Each row is one of 12 point defects in crystals that contain oxygen, and the columns give its change in volume per atom and distance to the site's neighbours as calculated with PET-OMat-S using UPET.

```
crystal     crystal structure                      defect  change in volume (%)  mean distance to neighbours (Å)
SiO2                 P4_12_12                    12.5% Sb                   6.6                           1.9928
Rb3NbO8                 I-42m   P-doped, cell of 24 atoms                   5.5                           1.6583
SrAl4O7                  C2/c   S-doped, cell of 24 atoms                   3.9                           2.2704
BaSrTiSnO6              F-43m  Cs-doped, cell of 40 atoms                   1.3                           3.0188
MgZn3O4                  Amm2  Mn-doped, cell of 32 atoms                   0.8                           2.0772
MgZnCdO3                   Cm  Fe-doped, cell of 36 atoms                   0.2                           1.9575
AlGaIn2O6                  Cm  Sn-doped, cell of 30 atoms                   0.2                           2.0300
NbCrO4                  I-4m2                        5% N                   0.1                           1.9678
Ba2NbRuO6              P4/mmm                     8.33% N                   0.0                           1.9873
IrO2                 P4_2/mnm  Ru-doped, cell of 24 atoms                  −0.4                           1.9897
HfTiO4                   C2/m  Ta-doped, cell of 36 atoms                  −0.5                           1.9988
Nb2O5                    C2/m  Ta-doped, cell of 28 atoms                  −0.5                           2.0230
```

Compare the distance to the site's neighbours and change in volume per atom columns: no clear pattern links them. With 1.9928 Å and 2.0300 Å, SiO2 with 12.5% Sb and Sn-doped AlGaIn2O6 are close in distance to the site's neighbours, yet their change in volume per atom is quite different, 6.6 % and 0.2 %.